## Sheets that contain tellurium and their calculated minimum direct gap, mean nearest-neighbour distance and layer spacing

The following table gives minimum direct gap, mean nearest-neighbour distance and layer spacing for 6 sheets that contain tellurium. The values were obtained from PBEsol+D3 calculations performed with SIESTA 5.4.2.

| crystal | form | minimum direct gap (eV) | mean nearest-neighbour distance (Å) | layer spacing (Å) |
|---|---|---|---|---|
| Ga2TeSe | 2 layers | 1.0 | 2.500 | 8.06 |
| GaTe | 2 layers | 1.3 | 2.550 | 8.23 |
| Bi2Sb2Te3Se3 | 2 layers | 0.5 | 2.914 | 9.68 |
| Bi2Te3 | 2 layers | 0.6 | 3.096 | 9.97 |
| In2TeSe | 2 layers | 0.9 | 2.737 | 8.49 |
| GaInTe2 | turned 180°, Te over Te | 1.2 | 2.679 | 9.37 |

The minimum direct gap ranges from 0.5 eV for Bi2Sb2Te3Se3 to 1.3 eV for GaTe. In general, the minimum direct gap is smaller where the mean nearest-neighbour distance is larger, although the trend is not strict. The tendency does not hold for GaTe and Ga2TeSe. Although GaTe has a larger mean nearest-neighbour distance (2.550 Å, against 2.500 Å for Ga2TeSe), its minimum direct gap of 1.3 eV is larger than the 1.0 eV of Ga2TeSe. For the 3 crystals that contain gallium, the minimum direct gap averages 1.2 eV. The remaining crystals average 0.7 eV.